13 crystals that contain oxygen. Columns: band gap on the k-point mesh and maximum atomic spin moment. Values calculated with PBE+U, run in VASP. Gaps under 0.1 eV are given as zero. Mean atomic mass is not a calculated result. It follows from the formula.

```json
[
  {"crystal": "Na4Cr3NiO8", "structure": "P2/m", "gap on the k-point mesh (eV)": 0.6, "max. spin moment of an atom (μB)": 3.0, "mean atomic mass (u)": 27.2},
  {"crystal": "Mn4AlGaO7", "structure": "P6_3/mmc", "gap on the k-point mesh (eV)": 0.0, "max. spin moment of an atom (μB)": 4.5, "mean atomic mass (u)": 33.0},
  {"crystal": "Gd2B4O9", "structure": "P-1", "gap on the k-point mesh (eV)": 5.3, "max. spin moment of an atom (μB)": 6.8, "mean atomic mass (u)": 33.4},
  {"crystal": "Co2TeS2O8", "structure": "C2/c", "gap on the k-point mesh (eV)": 3.1, "max. spin moment of an atom (μB)": 2.7, "mean atomic mass (u)": 33.7},
  {"crystal": "LaCr3CuO8", "structure": "P3m1", "gap on the k-point mesh (eV)": 0.0, "max. spin moment of an atom (μB)": 2.6, "mean atomic mass (u)": 37.4},
  {"crystal": "Cr8Ag5O16", "structure": "P-1", "gap on the k-point mesh (eV)": 0.0, "max. spin moment of an atom (μB)": 2.9, "mean atomic mass (u)": 41.8},
  {"crystal": "Sr3FeCoO6", "structure": "R-3c", "gap on the k-point mesh (eV)": 2.3, "max. spin moment of an atom (μB)": 4.2, "mean atomic mass (u)": 43.1},
  {"crystal": "MnSb2O6", "structure": "P321", "gap on the k-point mesh (eV)": 0.7, "max. spin moment of an atom (μB)": 4.6, "mean atomic mass (u)": 43.8},
  {"crystal": "LiHfCoO4", "structure": "Imma", "gap on the k-point mesh (eV)": 2.0, "max. spin moment of an atom (μB)": 0.0, "mean atomic mass (u)": 44.1},
  {"crystal": "Ba2LuCr3O8", "structure": "P4/mmm", "gap on the k-point mesh (eV)": 0.0, "max. spin moment of an atom (μB)": 2.9, "mean atomic mass (u)": 52.4},
  {"crystal": "VAg3O4", "structure": "C2/c", "gap on the k-point mesh (eV)": 1.0, "max. spin moment of an atom (μB)": 0.0, "mean atomic mass (u)": 54.8},
  {"crystal": "CaEu4O5", "structure": "I4/m", "gap on the k-point mesh (eV)": 0.4, "max. spin moment of an atom (μB)": 6.7, "mean atomic mass (u)": 72.8},
  {"crystal": "Gd2CdSe2O2", "structure": "P4_2/nmc", "gap on the k-point mesh (eV)": 1.8, "max. spin moment of an atom (μB)": 6.8, "mean atomic mass (u)": 88.1}
]
```

Averaged over the 4 crystals that contain chromium, the band gap on the k-point mesh is 0.1 eV. Over the rest it is 1.8 eV. Checked band gap on the k-point mesh against maximum atomic spin moment: no clear connection in these data.